**A table of crystals that contain zinc with their minimum direct gaps**

Below are 6 crystals that contain zinc. Their minimum direct gaps come from vdW-DF-cx calculations carried out in VASP. A relaxation with PBEsol preceded these calculations and fixed the structures. Unlike the other columns, the mean atomic mass comes directly from the formula, not from the calculations.

| crystal | minimum direct gap (eV) | mean atomic mass (u) |
|---|---|---|
| ZnSiN2 (R3m) | 0.7 | 30.4 |
| Zn5SnS6 (P3m1) | 0.8 | 53.2 |
| Zn5HgS6 (P3m1) | 1.0 | 60.0 |
| Mg2Zn3O5 (R3m) | 1.3 | 32.5 |
| CdZnS2 (R3m) | 1.3 | 60.5 |
| ZnPbSe2 (R3m) | 1.4 | 107.6 |

A larger minimum direct gap tends to go with a higher mean atomic mass in this table. Mg2Zn3O5 and Zn5HgS6 go against this tendency: Mg2Zn3O5 has the larger minimum direct gap (1.3 eV against 1.0 eV), yet its mean atomic mass, 32.5 u, is lower than that of Zn5HgS6, 60.0 u. Of all entries, ZnPbSe2 has the largest minimum direct gap (1.4 eV) and ZnSiN2 has the smallest (0.7 eV).